### Calculated distance to the site's neighbours and density of states near the Fermi level of point defects in crystals that contain oxygen

The distance to the site's neighbours and density of states near the Fermi level shown below were not measured but calculated, with r2SCAN in the unnamed code, for 13 point defects in crystals that contain oxygen.

```
crystal,crystal structure,defect,mean distance to neighbours (Å),DOS within 0.4 eV of the Fermi level (states/eV per atom)
RuWO4,P-42_1m,"F-doped, cell of 24 atoms",2.15,0.241
Ti4O5,I4/m,"Pb-doped, cell of 36 atoms",2.41,0.450
IrO2,P4_2/mnm,"Ru-doped, cell of 24 atoms",1.97,0.463
Rh2WO6,P4_2/mnm,"V-doped, cell of 36 atoms",1.90,0.292
SrCuO2,P4/mmm,"N-doped, cell of 32 atoms",1.89,0.302
BaRuO3,P6_3/mmc,"Se-doped, cell of 30 atoms",2.37,0.689
Cd2SO,Cmmm,"Cl-doped, +0.5% biaxial strain in the (110) plane, cell of 32 atoms",2.61,0.053
BaMoO3,cubic perovskite,25% K,2.85,0.366
Hf2CO,R-3m,"Ta-doped, cell of 28 atoms",2.29,0.270
Hf3O,R-3c,"F-doped, cell of 32 atoms",2.33,0.419
RuO2,P4_2/mnm,"Br-doped, cell of 24 atoms",2.29,0.602
VO2,P4_2/mnm,"La-doped, cell of 24 atoms",2.34,0.169
NbO,Pm-3m,"N-doped, cell of 24 atoms",2.07,0.317
```

If we sort the table by distance to the site's neighbours, BaMoO3 with 25% K comes out on top with 2.85 Å, and N-doped SrCuO2 sits at the bottom with 1.89 Å. The distance to the site's neighbours and the density of states near the Fermi level do not seem to follow each other in any clear way for the crystals listed. Looking only at the distance to the site's neighbours, we could hardly tell Se-doped BaRuO3 (2.37 Å) from La-doped VO2 (2.34 Å). Their density of states near the Fermi level, on the other hand, is clearly different, with 0.689 states/eV per atom and 0.169 states/eV per atom.